Results for crystals of space group P-3m1, elastic constant C11, Debye temperature and density

The table lists elastic constant C11, Debye temperature and density for 12 crystals of space group P-3m1, all calculated with PBEsol in VASP.

| crystal | C11 (GPa) | elastic Debye temperature (K) | density (g/cm³) |
|---|---|---|---|
| CaMg2SbAs | 90.5 | 325 | 3.73 |
| CaZn2P2 | 161.2 | 425 | 4.17 |
| CaCd2P2 | 127.8 | 327 | 5.00 |
| GeSn | 71.9 | 212 | 5.55 |
| GaIn2Cu3O6 | 180.3 | 361 | 6.35 |
| LiIrS2 | 206.7 | 338 | 7.02 |
| LuGa2InO6 | 279.0 | 477 | 7.49 |
| FeNiSe2 | 218.6 | 324 | 7.91 |
| CsAu3Se2 | 28.0 | 94 | 8.25 |
| NiCu2Ag | 252.2 | 345 | 9.71 |
| HfNbC2 | 478.2 | 569 | 10.04 |
| HfNb2CN2 | 523.0 | 620 | 10.19 |

Of all entries, HfNb2CN2 comes out with the highest elastic constant C11 (523.0 GPa) and CsAu3Se2 with the lowest elastic constant C11 (28.0 GPa). Set side by side, elastic constant C11 and Debye temperature mostly move in the same direction, a higher elastic constant C11 going with a higher Debye temperature. Not every pair follows the tendency. The elastic constant C11 of FeNiSe2 is higher than that of CaZn2P2 (218.6 GPa versus 161.2 GPa), while its Debye temperature of 324 K is lower than the 425 K of CaZn2P2.